**Table of formation energy, density and volume per atom for crystals that contain tellurium**

The following table summarises the formation energy, density and volume per atom of 18 crystals that contain tellurium, each calculated with MACE-MPA-0 as implemented in MACE. It should be kept in mind that such calculations cannot tell whether every one of these crystals can actually be made. Some are known only on paper.

| crystal | structure | formation energy (eV/atom) | density (g/cm³) | volume per atom (Å³) |
|---|---|---|---|---|
| FeTe | NiAs type | 0.0410 | 8.234 | 18.5 |
| Tl2Te5 | I4/m | −0.0665 | 7.065 | 35.1 |
| MgPb2TeSe2 | Imm2 | −0.6626 | 6.895 | 29.1 |
| Sn3PbTe4 | Pm-3m | −0.3382 | 6.663 | 33.4 |
| InAuTe2 | R3m | −0.2485 | 6.607 | 35.6 |
| Pb4Te2SeS | P3m1 | −0.3710 | 6.163 | 40.2 |
| Cu2SnTe3 | Cc | −0.1686 | 5.909 | 29.4 |
| LiInTeSe | P3m1 | −0.6607 | 5.521 | 24.7 |
| AlGaAg2Te4 | I-4 | −0.3565 | 5.383 | 31.7 |
| Al2TeO2 | I4/mmm | −1.8637 | 4.873 | 14.6 |
| Sn4TeS7 | R3m | −0.3349 | 4.524 | 25.3 |
| Sr5TeSe4 | I4/m | −1.9999 | 4.498 | 32.5 |
| Zn4TeS3 | Cm | −0.6762 | 4.490 | 22.4 |
| Mg2PbTe2Se | Imm2 | −0.7315 | 4.472 | 36.5 |
| SrCa2Te3 | C2/c | −1.7023 | 4.413 | 34.5 |
| RbCaYTe3 | Cmcm | −1.3389 | 4.175 | 39.6 |
| Mg5HgTe2Se3S | Cm | −0.9804 | 3.986 | 29.4 |
| Mg6Cd2Hg2TeSeS8 | Pm | −0.9398 | 3.949 | 26.0 |

In most cases, a higher density goes together with a higher formation energy. The trend does not hold for MgPb2TeSe2 and Sn4TeS7. Although MgPb2TeSe2 has the higher density of the two (6.895 g/cm³ against 4.524 g/cm³), its formation energy is lower than that of Sn4TeS7 (−0.6626 eV/atom against −0.3349 eV/atom). The density hardly distinguishes Sr5TeSe4 (4.498 g/cm³) from Mg2PbTe2Se (4.472 g/cm³), but the formation energy does: −1.9999 eV/atom against −0.7315 eV/atom. The highest density in the table belongs to FeTe, with 8.234 g/cm³, and the lowest density to Mg6Cd2Hg2TeSeS8, with 3.949 g/cm³. The mean density is 4.622 g/cm³ for the 5 crystals that contain sulfur and 5.747 g/cm³ for all other entries.